## Calculated densities of states near the Fermi level of crystals of two elements

For 7 crystals of two elements, the densities of states near the Fermi level were calculated with RPBE using SIESTA 5.4.2. The results are given below. Structural relaxation preceded these calculations and was carried out with r2SCAN. No calculation is involved in the mean atomic mass, which is determined by the formula.

| crystal | DOS within 0.2 eV of the Fermi level (states/eV per atom) | mean atomic mass (u) |
|---|---|---|
| Ir2B3 (C2/m) | 0.31 | 83.4 |
| TaN (NiAs type) | 0.17 | 97.5 |
| NbN (P6_3/mmc) | 0.64 | 53.5 |
| VSi2 (P6_422) | 0.57 | 35.7 |
| NbAs (P6_3/mmc) | 0.60 | 83.9 |
| TiB (Pnma) | 0.50 | 29.3 |
| CuPt (P3m1) | 0.54 | 129.3 |

Of the crystals listed, NbN has the highest density of states near the Fermi level (0.64 states/eV per atom) and TaN the lowest density of states near the Fermi level (0.17 states/eV per atom). In these data, the density of states near the Fermi level gives no clear indication of the mean atomic mass.